Using GPAW 26.7.0 at the PBE+D3(BJ) level, the density of states near the Fermi level, minimum optical phonon frequency and maximum zone-centre phonon frequency without LO shift were worked out for 12 crystals of two elements, as the table shows.

| crystal | structure | DOS within 0.2 eV of the Fermi level (states/eV per atom) | min. optical phonon at Γ (cm⁻¹) | max. phonon at Γ, no LO shift (cm⁻¹) |
|---|---|---|---|---|
| Al2Cu | antifluorite | 0.28 | 274 | 294 |
| NbS2 | CdI2 type | 0.54 | 235 | 406 |
| Li3In | Fm-3m | 0.38 | 222 | 380 |
| Li3Cd | Fm-3m | 0.43 | 202 | 377 |
| Li3Hg | Fm-3m | 0.39 | 193 | 381 |
| TaSe2 | R-3m | 0.52 | 154 | 269 |
| HfTe2 | CdI2 type | 0.30 | 104 | 186 |
| ZrTe2 | CdI2 type | 0.34 | 100 | 223 |
| PdTe2 | CdI2 type | 0.48 | 75 | 183 |
| PtPb2 | P-3m1 | 0.46 | 69 | 114 |
| NaPb3 | Cu3Au type | 0.50 | 52 | 147 |
| HgBr | I4_1/amd | 0.66 | -109 | 131 |

At one end of the range was Al2Cu, with a minimum optical phonon frequency of 274 cm⁻¹. At the other was HgBr, with -109 cm⁻¹. Where the maximum zone-centre phonon frequency without LO shift was higher, the minimum optical phonon frequency was usually higher too. Not every pair followed this tendency. Li3Hg had the higher maximum zone-centre phonon frequency without LO shift (381 cm⁻¹ against 294 cm⁻¹ for Al2Cu), yet its minimum optical phonon frequency was lower: 193 cm⁻¹ against 274 cm⁻¹. The 3 crystals that contain lithium had a mean minimum optical phonon frequency of 206 cm⁻¹, the rest one of 106 cm⁻¹. The phonon table followed the usual practice of writing imaginary frequencies as negative numbers. Wherever one appeared, it indicated that the structure was not stable in this form.